Calculations with B3LYP in the unnamed code gave the band gaps of the 9 crystals of space group R3m shown below. All structures had been relaxed with r2SCAN before these calculations. The column of mean atomic mass derives from composition alone. It should be kept in mind that such calculations do not establish whether these crystals can all be made. Some exist only on paper.

| crystal | mean atomic mass (u) | band gap (eV) |
|---|---|---|
| Cd2Hg2Te3Se | 135.97 | 0.4 |
| Ga2In2SbAs3 | 89.45 | 0.0 |
| Ga2In2As3P | 78.10 | 0.8 |
| Ga7Sb2As2P3 | 69.60 | 0.5 |
| Al3In2AsP4 | 50.94 | 2.6 |
| Al7Sb2As2P3 | 48.23 | 1.5 |
| Al3Ga2AsP4 | 41.92 | 2.7 |
| B7Sb2As2P3 | 40.14 | 1.5 |
| Al3B2AsP4 | 30.14 | 1.8 |

Crystals with a higher mean atomic mass tend to have a smaller band gap. An exception is Al3In2AsP4. With a higher mean atomic mass than B7Sb2As2P3 (50.94 u and 40.14 u), it has the larger band gap (2.6 eV and 1.5 eV). Crystals that contain aluminium, 4 in number, show a mean band gap of 2.1 eV, while the others show 0.6 eV.